This screening covered 14 crystals that contain sulfur. Their density and mean nearest-neighbour distance were computed with vdW-DF-cx in SIESTA and are collected in the table. Unlike the other columns, the mean atomic mass comes from the formula alone, not from the calculations.

```
crystal     structure  density (g/cm³)  mean nearest-neighbour distance (Å)  mean atomic mass (u)
WSeS            P-3m1             8.44                               2.4684                 98.29
SnPbSeS           R3m             6.74                               2.9612                109.24
Ti2W2Se5S3       P3m1             6.59                               2.4958                 79.54
LiTlSO         P4/nmm             6.56                               2.3741                 64.84
HfVW2S8          Pmm2             6.46                               2.4150                 71.13
WSnS4           P-3m1             6.06                               2.5205                 71.80
NbVW2S8          Pmm2             5.98                               2.4001                 64.00
ZrPtS4           P2/m             5.84                               2.4604                 69.09
TiVW2S8          Pmm2             5.66                               2.3917                 60.25
TiWS4              Cm             5.55                               2.4136                 59.99
Sn8SeS7          P2/m             5.23                               2.9078                 78.32
Zr2Se3S          P3m1             5.16                               2.6702                 75.24
GeSnS4          P-3m1             4.22                               2.5318                 53.26
Nb2S5          I4/mmm             2.43                               2.3224                 49.44
```

At the two ends of the density range stand WSeS, at the top with 8.44 g/cm³, and Nb2S5, at the bottom with 2.43 g/cm³. In this set, a higher mean atomic mass generally comes with a higher density, although the relation is not strict. Sn8SeS7 goes against the trend when set beside LiTlSO. Its mean atomic mass is higher, 78.32 u against 64.84 u, while its density is lower, 5.23 g/cm³ against 6.56 g/cm³. For Sn8SeS7 the volume per atom is 24.869 Å³, while for LiTlSO it is 16.406 Å³. This difference is why Sn8SeS7 is the less dense crystal, even though its atoms are heavier. The tendency fails for Zr2Se3S and NbVW2S8 as well. Although Zr2Se3S is the one with the higher mean atomic mass, at 75.24 u versus 64.00 u, its density of 5.16 g/cm³ is lower than the 5.98 g/cm³ of NbVW2S8. The heavier atoms of Zr2Se3S are more than offset by the space they occupy. With a volume per atom of 24.204 Å³, against 17.779 Å³ for NbVW2S8, Zr2Se3S ends up the less dense of the two. The 7 crystals that contain tungsten have a mean density of 6.39 g/cm³, compared with 5.17 g/cm³ for the rest.

It should be kept in mind that such calculations cannot tell us whether every one of these crystals can actually be made. Some are known only on paper.